## Density, volume per atom and formation energy across a set of crystals of space group Cmmm that contain cobalt

For 14 crystals of space group Cmmm that contain cobalt, we collect here the density, volume per atom and formation energy as calculated with SevenNet-0 using SevenNet.

```
crystal	density (g/cm³)	volume per atom (Å³)	formation energy (eV/atom)
ZnCd2Co6Si3	8.0	12.54	-0.26
Co3PdSi8	5.1	13.69	-0.42
Fe2CoNi2Pt3	14.1	12.86	-0.11
Fe5Co3	8.3	11.35	-0.10
Al4Co2PtRu	8.4	12.83	-0.79
VCoS4	4.2	15.81	-0.44
Co3IrSi8	6.0	13.64	-0.46
GaFeCo2	8.6	11.79	-0.16
ZrHfCo4Ni4	9.2	13.32	-0.12
ZrHfCo4Si4	7.6	13.49	-0.81
MnCo2Ni5	8.8	10.95	0.00
CoCu	8.9	11.49	0.17
CoAg3	9.8	16.20	0.28
CoNi3Si8	4.8	13.24	-0.41
```

The formation energy spans from -0.81 eV/atom for ZrHfCo4Si4 up to 0.28 eV/atom for CoAg3. Broadly, crystals with a higher density also tend to have a higher formation energy. Still, there are departures from the trend, such as Al4Co2PtRu and CoNi3Si8. Here Al4Co2PtRu has the higher density, at 8.4 g/cm³ against 4.8 g/cm³, while its formation energy is lower, at -0.79 eV/atom against -0.41 eV/atom. Fe2CoNi2Pt3 and CoCu also go against the tendency. With 14.1 g/cm³, Fe2CoNi2Pt3 has the higher density of the two (CoCu: 8.9 g/cm³), but its formation energy of -0.11 eV/atom is lower than the 0.17 eV/atom found for CoCu. On average, the formation energy comes to -0.47 eV/atom for the 5 crystals that contain silicon and to -0.14 eV/atom for the others. Compare Fe5Co3 (density 8.3 g/cm³, formation energy -0.10 eV/atom) with Al4Co2PtRu (density 8.4 g/cm³, formation energy -0.79 eV/atom): nearly equal in density, yet clearly apart in formation energy.